For 15 crystals that contain aluminium, we calculated the shear modulus and elastic constant C13 with GFN1-xTB, using tblite. The results are collected in the table below. Calculations of this kind do not tell us whether all of these crystals can be made, and some of them exist only on paper.

| crystal | structure | shear modulus (GPa) | C13 (GPa) |
|---|---|---|---|
| AlGa3O6 | R3 | 24 | 78.7 |
| AlIn4P5 | I-4m2 | 27 | 57.6 |
| Al5AsP4 | I-4 | 37 | 53.6 |
| AlB4As4N | R3m | 103 | 50.6 |
| Al4In3As3P4 | R3m | 22 | 42.9 |
| Al4GaInP6 | P3m1 | 34 | 41.4 |
| Al3In2AsP4 | R3m | 27 | 41.1 |
| Al4SbAsP2 | R3m | 17 | 39.9 |
| Al4Ga2As5N | P3m1 | 26 | 38.9 |
| AlGa2P3 | P3m1 | 38 | 37.3 |
| Al4AsP3 | R3m | 36 | 37.1 |
| Al3Ga2As4P | R3m | 31 | 36.2 |
| Al6AsP5 | R3 | 36 | 35.1 |
| AlGa5SbAs5 | P3m1 | 20 | 30.4 |
| AlGa5As4P2 | R3 | 32 | 27.1 |

In this table, the shear modulus shows no clear dependence on the elastic constant C13. At the top end of the elastic constant C13 values sits AlGa3O6 with 78.7 GPa. At the bottom end is AlGa5As4P2 with 27.1 GPa. Averaged over the 11 crystals that contain arsenic, the elastic constant C13 is 39.4 GPa. For the remaining crystals it is 53.8 GPa.